The table holds the mean nearest-neighbour distance and surface energy of 11 films that contain copper. All values are my own calculations with MACE-MPA-0, run in MACE.

```
crystal        crystal structure    film  mean nearest-neighbour distance (Å)  surface energy (J/m²)
BaCu(10-10)             P6_3/mmc   7.7 Å                               2.8547                  0.461
Al7Cu(010)                  Cmmm   5.8 Å                               2.6868                  0.835
CuSn(11-20)            NiAs type   8.2 Å                               2.6209                  0.684
MnAlCdCu(110)               P4mm   4.0 Å                               2.6049                  1.125
Cu3Ge(10-10)            P6_3/mmc  13.6 Å                               2.5756                  0.863
Cu4Pt(001)                  Immm  13.2 Å                               2.5446                  1.621
Al3Cu4(11-20)               R-3m   4.0 Å                               2.5099                  1.153
Al3Ni2Cu(010)               Cmmm  12.3 Å                               2.4804                  1.464
Al5NiCu4(010)                 Cm   4.1 Å                               2.4527                  1.266
InCuSe2(110)               I-42d   6.1 Å                               2.4446                  0.330
AlCuS2(110)                I-42d   3.8 Å                               2.2192                  0.409
```

The mean nearest-neighbour distance and the surface energy appear unrelated here.